Listed below are 7 point defects in crystals that contain zirconium and their density of states near the Fermi level and defect formation energy, each computed in VASP with PBE.

| crystal | crystal structure | defect | DOS within 0.4 eV of the Fermi level (states/eV per atom) | defect formation energy (eV) |
|---|---|---|---|---|
| ZrAs | P6_3/mmc | As vacancy (site 1 of 2), cell of 31 atoms | 0.48 | 1.280 |
| ZrN | NiAs type | Zr vacancy, cell of 35 atoms | 0.29 | 4.051 |
| ZrTiN2 | R-3m | Zr-on-Ti antisite, cell of 28 atoms | 0.40 | 0.075 |
| Zr2TiN3 | P-3m1 | Ti vacancy, cell of 23 atoms | 0.32 | 3.314 |
| Zr6CN3 | R3 | C-on-N antisite (site 3 of 3), cell of 30 atoms | 0.58 | 1.914 |
| Zr2Ni | I4/mcm | H interstitial, cell of 25 atoms | 1.10 | -0.640 |
| ZrTa4C5 | R-3m | Ta vacancy (site 1 of 2), cell of 29 atoms | 0.26 | 4.225 |

When the crystals are compared in pairs, the one with the higher defect formation energy usually has the lower density of states near the Fermi level. Compare the C-on-N antisite in Zr6CN3 and the Zr-on-Ti antisite in ZrTiN2: the defect formation energy is higher for the C-on-N antisite in Zr6CN3 (1.914 eV against 0.075 eV), whereas the density of states near the Fermi level of the C-on-N antisite in Zr6CN3 is higher (0.58 states/eV per atom against 0.40 states/eV per atom). This does not follow the tendency. Of the crystals listed, the Ta vacancy in ZrTa4C5 has the highest defect formation energy, 4.225 eV, and the H interstitial in Zr2Ni has the lowest defect formation energy, -0.640 eV.